## Calculated outward shift of the neighbours, gap between filled and empty levels, defect formation energy and maximum shift of a host atom for point defects in crystals that contain phosphorus

Below you'll find 10 point defects in crystals that contain phosphorus with their outward shift of the neighbours, gap between filled and empty levels, defect formation energy and maximum shift of a host atom. These are calculated values. The method was r2SCAN, run in VASP.

```
crystal	crystal structure	defect	mean outward shift of neighbours (Å)	gap between filled and empty levels (eV)	defect formation energy (eV)	max. shift of a host atom (Å)
Nb2AsP	Cm	Nb vacancy (site 1 of 4), cell of 23 atoms	-0.01	0.000	4.2	0.064
Ga7SbAs5P	R3m	P-on-As antisite (site 3 of 5), cell of 42 atoms	-0.07	0.072	0.0	0.074
B3AsP2	Pmm2	B vacancy (site 3 of 4), cell of 23 atoms	0.04	0.000	3.2	0.072
Ga2AsP	R3m	Ga-on-P antisite, cell of 28 atoms	0.08	0.000	2.7	0.188
Al3SbP2	Cc	Sb-on-Al antisite (site 1 of 3), cell of 36 atoms	0.22	0.079	2.8	0.409
In6As5P	Cm	P-on-As antisite (site 1 of 5), cell of 24 atoms	-0.06	0.278	0.1	0.071
InP	zinc blende	P vacancy, cell of 31 atoms	-0.22	0.000	3.2	0.220
AlGaAsP	P3m1	P-on-As antisite, cell of 36 atoms	-0.06	1.548	-0.2	0.066
Al6PN5	Cm	Al vacancy (site 1 of 6), cell of 35 atoms	0.04	0.773	2.0	2.456
Ga2PN	P3m1	N vacancy (site 1 of 2), cell of 31 atoms	0.01	0.000	2.8	0.285
```

- The 3 crystals that contain aluminium have a mean gap between filled and empty levels of 0.800 eV. The others average 0.050 eV.
- Gap between filled and empty levels and defect formation energy mostly move in opposite directions. Where the gap between filled and empty levels is larger, the defect formation energy is usually lower.
- The Al vacancy in Al6PN5 and the P-on-As antisite in Ga7SbAs5P go against this. The Al vacancy in Al6PN5 has the larger gap between filled and empty levels, 0.773 eV against 0.072 eV. Yet its defect formation energy is higher, 2.0 eV against 0.0 eV.

All defects here are neutral, and the energies assume atoms are exchanged with the pure elements.